**Crystals that contain oxygen: band gap and maximum atomic spin moment**

What follows is a table of band gap and maximum atomic spin moment for 8 crystals that contain oxygen, computed with SCAN in GPAW. For the structures themselves, a prior relaxation with PBE was used.

```
crystal              band gap (eV)  max. spin moment of an atom (μB)
HfV3O8 (P-4m2)               0.000                              1.11
MoSO (half-Heusler)          0.896                              1.78
BiFeO3 (R3c)                 1.934                              3.96
CrFeO3 (R3c)                 1.407                              3.95
AlFeBi2O6 (R3)               1.810                              4.07
CrRuO3 (R3c)                 0.555                              2.47
NaMnO2 (C2/m)                2.356                              3.58
HfVO4 (Cmmm)                 0.465                              1.00
```

The largest band gap in the table belongs to NaMnO2 at 2.356 eV, and the smallest to HfV3O8 at 0.000 eV. By and large, the band gap is larger for crystals whose maximum atomic spin moment is larger. Compare AlFeBi2O6 with NaMnO2: AlFeBi2O6 has the larger maximum atomic spin moment, 4.07 μB against 3.58 μB, while its band gap of 1.810 eV is smaller than the 2.356 eV of NaMnO2. The 3 crystals that contain iron have a mean band gap of 1.717 eV, the others one of 0.854 eV.